Data on films that contain potassium: ionisation energy, electron affinity and minimum direct gap

The ionisation energy, electron affinity and minimum direct gap of the 9 films that contain potassium in the following table are calculated values, obtained with PBE+D3(BJ) as implemented in VASP. Before these calculations, all structures were relaxed with PBEsol.

```
crystal          crystal structure    film  ionisation energy (eV)  electron affinity (eV)  minimum direct gap (eV)
K2Be2AsP(11-20)              P-6m2   7.6 Å                   3.718                    2.15                     1.56
KNaLi2Te2(110)                Pmma   7.0 Å                   4.419                    2.64                     1.78
KAgSiO3(001)                  C2/c  10.0 Å                   3.902                    1.73                     2.35
KC(100)                       Immm  11.7 Å                   3.817                    0.98                     3.00
KHS(110)                    P2_1/m   9.5 Å                   4.601                    1.36                     3.24
CsKBr2(11-20)                P-3m1   7.1 Å                   5.405                    1.56                     3.86
KF(110)                  rock salt   3.8 Å                   5.812                    1.00                     4.81
KCl(001)                 rock salt  12.4 Å                   6.223                    1.17                     5.05
KClO4(001)                    Pnma  10.9 Å                   7.449                    1.86                     5.61
```

The ionisation energy and the minimum direct gap tend to rise together: where the ionisation energy is higher, the minimum direct gap is mostly larger too. This is not without exceptions. KNaLi2Te2(110), whose ionisation energy of 4.419 eV is higher than that of KC(100) (3.817 eV), has a minimum direct gap of 1.78 eV, which is smaller than the 3.00 eV of KC(100). Of all the crystals in the table, KClO4(001) shows the largest minimum direct gap (5.61 eV) and K2Be2AsP(11-20) the smallest (1.56 eV).